Density and volume per atom of crystals of space group Imm2 that contain selenium

Using VASP at the rev-vdW-DF2 level, we obtain the density and volume per atom for 14 crystals of space group Imm2 that contain selenium. The table below summarizes them. The column of mean atomic masses follows from the formulas and owes nothing to the calculations.

| crystal | density (g/cm³) | volume per atom (Å³) | mean atomic mass (u) |
|---|---|---|---|
| Zn4SeS3 | 4.671 | 19.4 | 54.58 |
| TaMo3Se8 | 7.322 | 20.8 | 91.71 |
| Re2Te3Se | 9.585 | 24.1 | 139.03 |
| Sn2Te3Se | 6.051 | 32.0 | 116.53 |
| W3SnSe8 | 8.122 | 22.2 | 108.50 |
| TiMo3Se8 | 6.457 | 20.7 | 80.62 |
| Ge3PbSe2S2 | 5.710 | 23.5 | 80.89 |
| Ge3SnSe2S2 | 5.079 | 22.8 | 69.83 |
| W2SeS3 | 8.053 | 18.7 | 90.47 |
| Mo2TeSe3 | 7.081 | 21.7 | 92.74 |
| VW3Se8 | 8.377 | 20.4 | 102.85 |
| Mo2Te3Se | 7.463 | 24.2 | 108.95 |
| Ga2SeS | 4.447 | 23.4 | 62.62 |
| TaNb3Se8 | 6.822 | 22.1 | 90.95 |

As a rule, though not without exception, the crystals with the higher density also show the higher mean atomic mass. W2SeS3 and Sn2Te3Se depart from the trend. With a density of 8.053 g/cm³, W2SeS3 exceeds Sn2Te3Se (6.051 g/cm³), yet the mean atomic mass of W2SeS3, 90.47 u, is lower than that of Sn2Te3Se, 116.53 u.

Density equals mean atomic mass over volume per atom. The atoms of Sn2Te3Se are heavier than those of W2SeS3, but the volume per atom, 32.0 Å³ against 18.7 Å³, is larger still in proportion, and so Sn2Te3Se is the less dense crystal. The 5 crystals that contain sulfur have a mean density of 5.592 g/cm³, the others one of 7.476 g/cm³. The density spans a range from 4.447 g/cm³ for Ga2SeS to 9.585 g/cm³ for Re2Te3Se.